Mean nearest-neighbour distance and surface energy of films with (11-20) faces, calculated values

This entry collects the mean nearest-neighbour distance and surface energy of 11 films with (11-20) faces. The values are results of PET-OMat-S calculations performed with UPET.

```
crystal            crystal structure   film  mean nearest-neighbour distance (Å)  surface energy (J/m²)
PdAs2O6(11-20)                 P-31m  7.3 Å                                1.841                  0.851
HfN(11-20)                  wurtzite  8.6 Å                                2.067                  1.276
Si6GeC(11-20)                    R3m  7.4 Å                                2.174                  1.206
CoNiPt2Si2(11-20)                R3m  7.7 Å                                2.296                  1.782
AlGaInP3(11-20)                 P3m1  8.0 Å                                2.387                  0.670
AlInP2(11-20)                    R3m  8.0 Å                                2.405                  0.669
FeNi(11-20)                  WC type  7.6 Å                                2.429                  2.341
GaAs(11-20)                 wurtzite  8.0 Å                                2.461                  0.479
InAlSb2(11-20)                   R3m  6.7 Å                                2.732                  0.430
CrTe(11-20)                NiAs type  4.1 Å                                2.734                  0.214
MgCd3Te4(11-20)                  R3m  9.2 Å                                2.801                  0.215
```

At the upper end of the range in mean nearest-neighbour distance stands MgCd3Te4(11-20), with 2.801 Å. At the lower end stands PdAs2O6(11-20), with 1.841 Å. As a rule, the mean nearest-neighbour distance and the surface energy move in opposite directions in this table, although individual crystals may depart from this.

An exception is found in FeNi(11-20) and PdAs2O6(11-20). The mean nearest-neighbour distance of FeNi(11-20) is larger (2.429 Å against 1.841 Å), but its surface energy, at 2.341 J/m², is higher than that of PdAs2O6(11-20), at 0.851 J/m². The surface energy of AlInP2(11-20) is 0.669 J/m², that of FeNi(11-20) is 2.341 J/m², even though the two crystals hardly differ in mean nearest-neighbour distance (2.405 Å and 2.429 Å).